## Computed minimum direct gap and mean nearest-neighbour distance of crystals that contain arsenic

The minimum direct gap and mean nearest-neighbour distance of 14 crystals that contain arsenic were calculated with r2SCAN in the unnamed plane-wave code and are listed below.

```
crystal,structure,minimum direct gap (eV),mean nearest-neighbour distance (Å)
GaB2As3,P3m1,0.80,2.1277
AlBAs2,Pmn2_1,0.82,2.1677
Cu3As,ReO3 type,0.89,2.2649
Al7As5P2,R3m,2.67,2.4191
AlGa2As3,I-4m2,1.38,2.4544
Al2GaAs3,Imm2,1.99,2.4566
Al4GaAs5,Cm,2.21,2.4569
AlGa3In2As6,Cm,0.64,2.4837
Al5Ga3Sb4As4,Cm,0.40,2.5251
Al3Sb2As,P3m1,0.71,2.5737
In3AsP2,P-4m2,0.68,2.5773
AlIn5As6,Cm,0.40,2.5781
AlGaIn2Sb3As,Cm,0.40,2.6076
In7As6P,R3,0.22,2.6151
```

In most cases, the crystal with the larger mean nearest-neighbour distance has the smaller minimum direct gap. Al4GaAs5 and GaB2As3 go against this. Al4GaAs5 has the larger mean nearest-neighbour distance (2.4569 Å against 2.1277 Å), yet its minimum direct gap is larger: 2.21 eV against 0.80 eV. In7As6P has the largest mean nearest-neighbour distance in the table, 2.6151 Å, and GaB2As3 the smallest, 2.1277 Å.